### Computed band gaps across crystals of space group R-3m

Runs with PBEsol in FLEUR give the band gaps of 16 crystals of space group R-3m shown below. All structures were relaxed with r2SCAN before these calculations. Mean atomic masses come from the chemical formulas, not from the calculations.

| crystal | mean atomic mass (u) | band gap (eV) |
|---|---|---|
| Ag | 107.87 | 0.00 |
| Sc3AlN4 | 27.23 | 0.16 |
| Ni3Au3Sn2 | 125.55 | 0.00 |
| HfGeO4 | 52.52 | 1.62 |
| NaBiF4 | 51.33 | 4.44 |
| SrPb3 | 177.30 | 0.00 |
| Sc2AlIn2N5 | 41.66 | 1.33 |
| SrZrN2 | 51.71 | 0.22 |
| Sc4InN5 | 36.47 | 0.41 |
| Sc2GeTe | 72.54 | 0.00 |
| GaSb | 95.74 | 0.00 |
| Lu2Zn17 | 76.92 | 0.00 |
| KYS2 | 48.03 | 2.23 |
| Mg3ZnSi2O8 | 23.03 | 3.72 |
| Hf2Ta3C5 | 95.99 | 0.00 |
| AlAgO2 | 41.71 | 1.43 |

Across the table, mean atomic masses and band gaps mostly move in opposite directions. Not every pair follows the rule. The mean atomic mass of HfGeO4 is higher than that of Sc3AlN4, 52.52 u against 27.23 u, yet its band gap, 1.62 eV, is larger than that of Sc3AlN4, 0.16 eV. The band gap of NaBiF4, 4.44 eV, differs clearly from that of SrZrN2, 0.22 eV, although their mean atomic masses are close (51.33 u and 51.71 u).